The table lists the density, volume per atom and band gap of 9 crystals of space group Pm that contain selenium, calculated with r2SCAN in VASP. Unlike the other columns, the mean atomic mass is fixed by the formula alone.

| crystal | density (g/cm³) | volume per atom (Å³) | band gap (eV) | mean atomic mass (u) |
|---|---|---|---|---|
| Pb8Te3SeS4 | 7.8 | 29.9 | 0.692 | 140 |
| Bi4Se3SI4 | 6.5 | 34.6 | 1.894 | 134 |
| CdHgTeSe | 6.7 | 32.3 | 0.000 | 130 |
| Pt2Te2SeS | 9.2 | 22.8 | 0.000 | 126 |
| ZnCd2HgSe4 | 6.1 | 27.4 | 0.637 | 101 |
| Zn4Cd4Te5Se3 | 5.6 | 29.4 | 1.043 | 99 |
| Ge2Sn6Te2Se5S | 5.6 | 28.5 | 0.959 | 96 |
| Zr3TiSe2O6 | 5.2 | 15.2 | 1.217 | 48 |
| Mg3ZnSe2S2 | 3.2 | 23.5 | 2.923 | 45 |

The volume per atom ranges from 15.2 Å³ for Zr3TiSe2O6 to 34.6 Å³ for Bi4Se3SI4. The volume per atom and the mean atomic mass tend to increase together across the table. A counterexample is Ge2Sn6Te2Se5S, whose volume per atom of 28.5 Å³ is larger than the 22.8 Å³ of Pt2Te2SeS, while its mean atomic mass, 96 u, is lower than the 126 u found for Pt2Te2SeS. The volume per atom hardly separates Pb8Te3SeS4 from Zn4Cd4Te5Se3, at 29.9 Å³ and 29.4 Å³, while the mean atomic mass does, at 140 u and 99 u. Such calculations leave open whether each crystal here can actually be made, and a few are known only on paper.